This section looks at 10 crystals that contain lanthanum. For each of them, the Young's modulus and bulk modulus were calculated with PET-OMat-S, using UPET 0.3.1.

| crystal | structure | Young's modulus (GPa) | bulk modulus (GPa) |
|---|---|---|---|
| LaYCo4Au4As4 | Pm | 66.86 | 93 |
| SrLaPd4Ge4 | P4/mmm | 81.00 | 84 |
| LaCoAgSi2 | I-4m2 | 141.91 | 103 |
| La12AlGaAs2 | I4/mmm | 56.37 | 42 |
| LaSc2N3 | P-3m1 | 247.58 | 155 |
| LaPt2SiGe | Pmm2 | 92.98 | 129 |
| La6AlSn | P4/mmm | 49.50 | 39 |
| LaFe2Ir2As12 | C2/m | 214.36 | 120 |
| LaOs3Si2 | P6/mmm | 198.57 | 203 |
| La2Pb | P6_3/mmc | 48.51 | 45 |

Crystals with a higher bulk modulus mostly have a higher Young's modulus as well, although this is a tendency and not a strict rule. An exception is LaYCo4Au4As4: its bulk modulus is higher than that of SrLaPd4Ge4 (93 GPa against 84 GPa), yet its Young's modulus is lower (66.86 GPa against 81.00 GPa).